Table of outward shift of the neighbours and maximum shift of a host atom, point defects in crystals that contain iron

This table holds calculated outward shift of the neighbours and maximum shift of a host atom for 17 point defects in crystals that contain iron. The method was SevenNet-0, and the program was SevenNet.

```
crystal,crystal structure,defect,mean outward shift of neighbours (Å),max. shift of a host atom (Å)
FePt3,P4/mmm,"Fe vacancy, cell of 31 atoms",-0.008,0.014
Fe2Co21B6,Fm-3m,"B vacancy, cell of 28 atoms",-0.024,0.030
FeNi,P4/mmm,"Ni vacancy, cell of 31 atoms",-0.033,0.044
Fe2Ni3Pt3,Pmm2,"Fe vacancy (site 1 of 2), cell of 31 atoms",0.011,0.067
FeNiB2,P2_1/m,"B vacancy (site 2 of 2), cell of 31 atoms",0.002,0.080
CaFe2AsP,I4mm,"As vacancy, cell of 24 atoms",-0.048,0.083
Fe4Co3Ni,Im-3m,"Ni vacancy, cell of 31 atoms",-0.098,0.098
LuGaFeO4,R3m,"Fe-on-Lu antisite, cell of 28 atoms",0.018,0.101
Li2Fe2AsP,P4mm,"As vacancy, cell of 23 atoms",0.090,0.135
FePI,Pmn2_1,"Fe-on-P antisite, cell of 24 atoms",0.095,0.139
FeSi,P2_13,"Si-on-Fe antisite, cell of 32 atoms",0.027,0.163
FeNiF4,Cmmm,"F vacancy (next to 1 Fe and 2 Ni), cell of 23 atoms",0.132,0.196
ScFeBi2O6,R3,"O vacancy (site 1 of 2), cell of 29 atoms",0.126,0.256
Mg3FeF8,Cmmm,"F vacancy (site 3 of 3), cell of 23 atoms",0.204,0.287
Fe2TeO6,P4_2/mnm,"O vacancy (site 1 of 2), cell of 35 atoms",0.128,0.292
AlFeBi2O6,R3,"Bi vacancy (site 1 of 2), cell of 29 atoms",0.148,0.592
LiTiFeO4,Imm2,"O vacancy (site 3 of 4), cell of 27 atoms",0.017,2.337
```

A larger maximum shift of a host atom usually goes with a larger outward shift of the neighbours in this table. Not all pairs follow the trend. The O vacancy in LiTiFeO4 has a larger maximum shift of a host atom than the F vacancy in FeNiF4 (2.337 Å vs. 0.196 Å). Its outward shift of the neighbours is smaller, though: 0.017 Å vs. 0.132 Å. The outward shift of the neighbours spans from −0.098 Å for the Ni vacancy in Fe4Co3Ni to 0.204 Å for the F vacancy in Mg3FeF8.